Change in volume per atom, density of states near the Fermi level and distance to the site's neighbours of point defects in crystals that contain germanium

Here are 8 point defects in crystals that contain germanium, and for each one we've got the change in volume per atom, density of states near the Fermi level and distance to the site's neighbours, computed with PBEsol using Quantum ESPRESSO.

| crystal | crystal structure | defect | change in volume (%) | DOS within 0.4 eV of the Fermi level (states/eV per atom) | mean distance to neighbours (Å) |
|---|---|---|---|---|---|
| Si5Ge2C3 | I-4m2 | 16.7% N | 0.46 | 0.2 | 1.939 |
| LiGe | I4_1/amd | 16.7% Si | -1.58 | 0.2 | 2.745 |
| Ti3GeC2 | P6_3/mmc | Nb-doped, cell of 48 atoms | 0.43 | 0.3 | 2.203 |
| MnAlGe | P4/nmm | 12.5% Si | -0.73 | 0.6 | 2.552 |
| Ti3Co3SiGe2 | P-62m | 16.7% As | -0.13 | 0.8 | 2.506 |
| Si7Ge3C4 | Imm2 | 25% N | 1.32 | 0.2 | 2.064 |
| Y4Ge3 | I-43d | 8.33% As | -0.46 | 0.5 | 3.032 |
| ZnGeH6 | R-3 | Sb-doped, cell of 32 atoms | 9.18 | 0.1 | 1.869 |

The range of distance to the site's neighbours runs from 1.869 Å for Sb-doped ZnGeH6 up to 3.032 Å for Y4Ge3 with 8.33% As. Change in volume per atom and distance to the site's neighbours mostly pull in opposite directions in this table. Si7Ge3C4 with 25% N and Si5Ge2C3 with 16.7% N don't follow the trend. The change in volume per atom of Si7Ge3C4 with 25% N is 1.32 %, that of Si5Ge2C3 with 16.7% N 0.46 %, yet Si7Ge3C4 with 25% N has the larger distance to the site's neighbours: 2.064 Å against 1.939 Å. If you split off the 3 crystals that contain carbon, their average distance to the site's neighbours is 2.069 Å, compared with 2.541 Å for the others.